The table below gives the work function and surface energy for 14 films that contain cobalt, all of them calculated with PBEsol in Quantum ESPRESSO 7.5.

| crystal | crystal structure | film | work function (eV) | surface energy (J/m²) |
|---|---|---|---|---|
| CoP(100) | Pnma | 7.5 Å | 5.176 | 2.41 |
| CoNiB2(010) | Amm2 | 5.8 Å | 5.034 | 3.18 |
| CoNi(10-10) | R-3m | 5.6 Å | 4.802 | 2.82 |
| TiAl2CoNi2(010) | Amm2 | 6.2 Å | 4.713 | 1.91 |
| CoPdSi2(100) | P2_1 | 9.2 Å | 4.690 | 1.12 |
| Co2SiGe(001) | P2_1 | 4.5 Å | 4.681 | 2.16 |
| Al6CoCu2Ag(11-20) | P3m1 | 8.3 Å | 4.589 | 1.35 |
| TaAlCo2(110) | P4/mmm | 5.9 Å | 4.545 | 2.55 |
| ZnCo2Sn(110) | P4/mmm | 4.3 Å | 4.514 | 1.23 |
| TiCoSi(010) | Pnma | 3.7 Å | 4.498 | 2.59 |
| Ta2CoMo(110) | Heusler | 4.4 Å | 4.473 | 2.69 |
| LiGaCo2O4(010) | C2/m | 5.7 Å | 4.413 | 0.83 |
| Al7Co(110) | P2/m | 9.6 Å | 4.157 | 0.77 |
| Fe2Co(100) | Fmmm | 4.2 Å | 3.974 | 2.99 |

The surface energy and the work function show no consistent relation across these crystals. I find the highest surface energy for CoNiB2(010) (3.18 J/m²) and the lowest surface energy for Al7Co(110) (0.77 J/m²).